**Crystals of space group Fm-3m that contain fluorine: band gaps**

We calculated the band gaps of 7 crystals of space group Fm-3m that contain fluorine. The method was LDA, and the program was FLEUR MaX-R8.1. The crystal structures were relaxed beforehand with r2SCAN. The column for mean atomic mass needs no calculation. The formula of each crystal determines it.

| crystal | mean atomic mass (u) | band gap (eV) |
|---|---|---|
| K2PbClF6 | 43 | 0.00 |
| Rb2PbClF6 | 53 | 0.00 |
| Cs2PbClF6 | 62 | 0.00 |
| PbF3 | 66 | 1.96 |
| Cs2AgBiF6 | 70 | 2.46 |
| SnF3 | 44 | 2.88 |
| CaPbF6 | 45 | 3.59 |

Of the crystals listed, 3 contain chlorine. These have a mean band gap of 0.00 eV, compared with 2.72 eV for the remainder. Knowing the mean atomic mass of a crystal in this table does not help predict its band gap.